# Calculated ionisation energy and electron affinity of sheets that contain tellurium

We collect here the ionisation energy and electron affinity of 9 sheets that contain tellurium. Each value was computed with LDA using PySCF. All calculations start from structures that had been relaxed with r2SCAN+D3(BJ).

| crystal | form | ionisation energy (eV) | electron affinity (eV) |
|---|---|---|---|
| In2TeSe | 2 layers | 5.6 | 4.94 |
| Sb2Te3 | single layer | 5.2 | 4.54 |
| WTeSe | 2 layers | 4.3 | 3.49 |
| Sb2Te2Se | 2 layers | 5.2 | 4.79 |
| Bi4Sb2Te9 | single layer | 5.4 | 4.66 |
| Bi2TeSe2 | 2 layers | 5.7 | 5.04 |
| BiSbTe3 | single layer | 5.4 | 4.62 |
| HgPbTe2 | single layer | 5.4 | 4.94 |
| WMoTe2S2 | 3 layers | 5.0 | 3.97 |

In most cases, a higher ionisation energy goes with a larger electron affinity. One exception concerns BiSbTe3 and Sb2Te2Se. Of the two, BiSbTe3 has the higher ionisation energy, at 5.4 eV compared with 5.2 eV. Its electron affinity of 4.62 eV is nevertheless smaller than the 4.79 eV found for Sb2Te2Se. The ionisation energy ranges from 4.3 eV for WTeSe to 5.7 eV for Bi2TeSe2.